For 15 crystals of the NiAs type, the table gives the Young's modulus, Debye temperature and lattice parameter c as calculated with MACE-MPA-0 in MACE.

```
crystal  Young's modulus (GPa)  elastic Debye temperature (K)  c (Å)
AlRu                       187                            423   7.76
NiPd                       187                            369   8.48
CoCu                       187                            418   8.46
MoN                        171                            405   5.76
NiSb                       146                            331   5.17
PaN                        135                            260   6.02
NiTe                        94                            260   5.35
PtSb                        85                            192   5.55
GaP                         80                            319   6.16
PdSb                        76                            214   5.60
PtBi                        75                            162   5.59
PtPb                        72                            159   5.58
NiSe                        62                            234   5.26
MgTe                        58                            242   6.86
CdTe                        26                            127   7.15
```

The Young's modulus and the Debye temperature mostly rise together: crystals with a higher Young's modulus usually show a higher Debye temperature. The tendency does not hold for PtSb and MgTe. Although PtSb has a higher Young's modulus (85 GPa, compared with 58 GPa), its Debye temperature is lower: 192 K against 242 K. The tendency also fails for PtBi and NiSe. Of the two, PtBi has the higher Young's modulus, at 75 GPa against 62 GPa, while its Debye temperature (162 K) is lower than that of NiSe (234 K). A mean Young's modulus of 59 GPa is found for the 3 crystals that contain tellurium, compared with 122 GPa for the rest.